For 7 hafnium-doped crystals, the table gives the maximum gap near the Fermi level and change in volume per atom calculated with r2SCAN in the unnamed plane-wave code.

\begin{tabular}{lrrrr}
\hline
crystal & crystal structure & defect & max. gap near the Fermi level (eV) & change in volume (\%) \\
\hline
TiO2 & Pnma & Hf-doped, cell of 24 atoms & 3.0 & 3.009 \\
Ta3VO10 & Amm2 & Hf-doped, cell of 42 atoms & 1.9 & 2.316 \\
K3TaO8 & I-42m & Hf-doped, cell of 48 atoms & 3.7 & 0.934 \\
CuInS2 & I-42d & Hf-doped, cell of 32 atoms & 0.6 & 0.566 \\
Cu2ZnSnSe4 & I-4 & Hf-doped, cell of 32 atoms & 0.4 & -0.174 \\
YS2 & C2/m & Hf-doped, cell of 24 atoms & 1.9 & -2.463 \\
YP5 & P2\_1/m & Hf-doped, cell of 36 atoms & 0.3 & -2.612 \\
\hline
\end{tabular}

Change in volume per atom ranges from −2.612 % for Hf-doped YP5 to 3.009 % for Hf-doped TiO2. As a rule, a larger maximum gap near the Fermi level goes with a larger change in volume per atom in this table, though not in every case.

Not every pair follows this. For Hf-doped YS2, the maximum gap near the Fermi level is larger than for Hf-doped CuInS2 (1.9 eV against 0.6 eV), but the change in volume per atom is smaller (−2.463 % against 0.566 %). The 3 crystals that contain oxygen have a mean change in volume per atom of 2.086 %, the others one of −1.171 %.